## Density of states near the Fermi level, surface energy and work function of films with (10-10) faces

This exercise uses 19 films with (10-10) faces. Their density of states near the Fermi level, surface energy and work function come from calculations with r2SCAN in GPAW 26.7.0.

| crystal | crystal structure | film | DOS within 0.2 eV of the Fermi level (states/eV per atom) | surface energy (J/m²) | work function (eV) |
|---|---|---|---|---|---|
| Y(10-10) | hcp | 18.7 Å | 1.8 | 1.025 | 3.38 |
| Sr(10-10) | hcp | 14.5 Å | 1.4 | 0.385 | 2.56 |
| Ir(10-10) | hcp | 11.8 Å | 1.3 | 2.477 | 5.52 |
| Ta5NbN6(10-10) | P-62m | 4.5 Å | 1.0 | 3.527 | 4.70 |
| Hf(10-10) | hcp | 21.9 Å | 0.9 | 2.072 | 3.89 |
| RhPb(10-10) | P6/mmm | 8.2 Å | 0.8 | 0.969 | 4.05 |
| NbW2(10-10) | CdI2 type | 15.6 Å | 0.6 | 3.514 | 4.18 |
| NiS(10-10) | NiAs type | 11.8 Å | 0.6 | 0.544 | 5.49 |
| NbS(10-10) | NiAs type | 16.9 Å | 0.6 | 0.834 | 4.06 |
| Ta2C(10-10) | CdI2 type | 10.7 Å | 0.6 | 3.845 | 3.68 |
| HfAlNi(10-10) | P-62m | 11.8 Å | 0.5 | 2.418 | 3.97 |
| Hf2TiC3(10-10) | P-3m1 | 8.3 Å | 0.5 | 4.133 | 3.68 |
| HfReSi(10-10) | P-62m | 12.0 Å | 0.4 | 2.984 | 4.25 |
| Al(10-10) | hcp | 4.9 Å | 0.4 | 0.813 | 4.06 |
| NbN(10-10) | NiAs type | 10.1 Å | 0.4 | 2.145 | 3.98 |
| HfAl2(10-10) | P6_3/mmc | 13.5 Å | 0.4 | 1.832 | 3.89 |
| ScAgGe(10-10) | P-62m | 13.8 Å | 0.4 | 1.426 | 3.80 |
| MgAl2AgAu2(10-10) | P-3m1 | 3.9 Å | 0.3 | 1.148 | 4.11 |
| AlP(10-10) | NiAs type | 12.4 Å | 0.1 | 1.157 | 5.86 |

The work function ranges from 2.56 eV for Sr(10-10) to 5.86 eV for AlP(10-10). Sort the crystals by density of states near the Fermi level. The work function then rises and falls without a clear trend.